Calculations with PET-OMat-S in UPET gave the elastic constant C44, volume per atom and Young's modulus of 11 crystals that contain molybdenum shown in the table.

| crystal | structure | C44 (GPa) | volume per atom (Å³) | Young's modulus (GPa) |
|---|---|---|---|---|
| VW2MoSi8 | P4/mmm | 172.5 | 13.5 | 366.9 |
| CrMoC2 | R-3m | 158.8 | 9.5 | 344.0 |
| W2MoO9 | P4/mmm | 73.8 | 14.2 | 323.4 |
| WMoO6 | Fm-3m | 67.7 | 14.1 | 297.2 |
| ZrTaW2Mo4 | R-3m | 95.5 | 16.7 | 225.5 |
| Ta2CoMo | Heusler | 84.6 | 15.7 | 221.0 |
| IrMoSi | half-Heusler | 80.6 | 16.7 | 175.0 |
| TiMo3 | Fm-3m | 69.4 | 15.7 | 157.7 |
| Ti3Ni2Mo | P4/mmm | 36.7 | 14.4 | 123.2 |
| TiNbAlMo | F-43m | 57.1 | 16.5 | 108.7 |
| LiNbMoO6 | R3 | 13.8 | 12.3 | 70.8 |

Among the crystals listed, Young's modulus is highest for VW2MoSi8 and lowest for LiNbMoO6, with 366.9 GPa and 70.8 GPa respectively. A higher Young's modulus mostly goes with a higher elastic constant C44. The tendency does not hold for WMoO6 compared with IrMoSi. Although WMoO6 has the higher Young's modulus (297.2 GPa, against 175.0 GPa for IrMoSi), its elastic constant C44 of 67.7 GPa is lower than the 80.6 GPa of IrMoSi. The tendency also fails for W2MoO9 relative to ZrTaW2Mo4. With Young's modulus values of 323.4 GPa and 225.5 GPa, W2MoO9 has the higher Young's modulus, whereas its elastic constant C44 of 73.8 GPa is lower than the value of 95.5 GPa for ZrTaW2Mo4. For the 4 entries that contain tungsten, the mean Young's modulus is 303.2 GPa. It is 171.5 GPa for all other entries.